Crystals of three elements and their computed band gap and formation energy

For 20 crystals of three elements I ran r2SCAN+D3(BJ) calculations in VASP. The table shows the resulting band gap and formation energy. The average atomic mass is fixed by the formula, so it doesn't depend on the calculations.

```
crystal,structure,band gap (eV),formation energy (eV/atom),mean atomic mass (u)
HgSbAs,P3m1,0.00,0.05,132.42
ZrSnTe4,P2/m,0.00,-0.56,120.06
ZrSnTe4,P-3m1,0.00,-0.60,120.06
GaInTe2,P3m1,0.62,-0.42,109.94
SnTeSe,P-3m1,0.00,-0.12,108.43
BiSeCl,Pnma,1.97,-0.79,107.80
Hf2Se2C,I4/mmm,0.00,-0.95,105.39
TiSn3Se8,C2/m,0.00,-0.62,86.31
TaW3S8,P-6m2,0.00,-1.04,82.41
SnPbS4,P3m1,0.78,-0.36,75.69
WSnS4,Cm,0.00,-0.42,71.80
ReMoS4,Pmmn,0.00,-0.74,68.40
ZrSeS,P-3m1,0.55,-1.52,67.42
WMo3S8,Cm,1.01,-1.04,60.68
Mg3TeSe2,Cmc2_1,3.25,-1.32,59.74
SiSbS3,R-3,1.05,-0.50,49.20
Si4PbC5,P3m1,0.15,0.17,37.96
MgSiP2,I-42d,1.57,-0.53,28.58
Si3GeC4,Pmm2,1.75,-0.21,25.62
InB6N7,Fmm2,3.40,-0.98,19.84
```

Averaged over the 6 crystals that contain tin, the band gap is 0.13 eV. For the rest it is 1.09 eV. As a rough trend, the entries with a larger band gap have a lower mean atomic mass. It doesn't hold for every pair. For BiSeCl I get a band gap of 1.97 eV and a mean atomic mass of 107.80 u, for Si4PbC5 a band gap of 0.15 eV and a mean atomic mass of 37.96 u, so BiSeCl has the larger band gap but its mean atomic mass is higher.